**Crystals with the zinc-blende structure, with calculated lattice parameter a and density**

For 11 crystals with the zinc-blende structure, the lattice parameter a and density were calculated with PBE+D3, using CP2K. The results are given in the following table. The mean atomic mass requires no calculation of the kind described here. It is fixed by the formula.

```
crystal,a (Å),density (g/cm³),mean atomic mass (u)
AlP,5.4795,2.340,29.0
MgSe,5.9637,3.234,51.6
AlSb,6.1990,4.147,74.4
SiSn,6.0715,4.356,73.4
InSe,6.5380,4.606,96.9
AgBr,6.2063,5.217,93.9
ZnTe,6.1353,5.550,96.5
BiTe,7.1861,6.025,168.3
HgS,5.9240,7.433,116.3
HgTe,6.5804,7.651,164.1
AuBr,6.1404,7.943,138.4
```

As a tendency, the crystals whose lattice parameter a is larger also show a higher mean atomic mass. Compared with HgS, AlSb has a larger lattice parameter a, 6.1990 Å against 5.9240 Å. Its mean atomic mass, however, is lower: 74.4 u against 116.3 u. Another exception is found for InSe and AuBr. Although InSe has the larger lattice parameter a (6.5380 Å, against 6.1404 Å for AuBr), its mean atomic mass of 96.9 u is lower than that of AuBr, which is 138.4 u. Although InSe and HgTe are close in lattice parameter a, at 6.5380 Å and 6.5804 Å, their mean atomic mass is 96.9 u and 164.1 u respectively.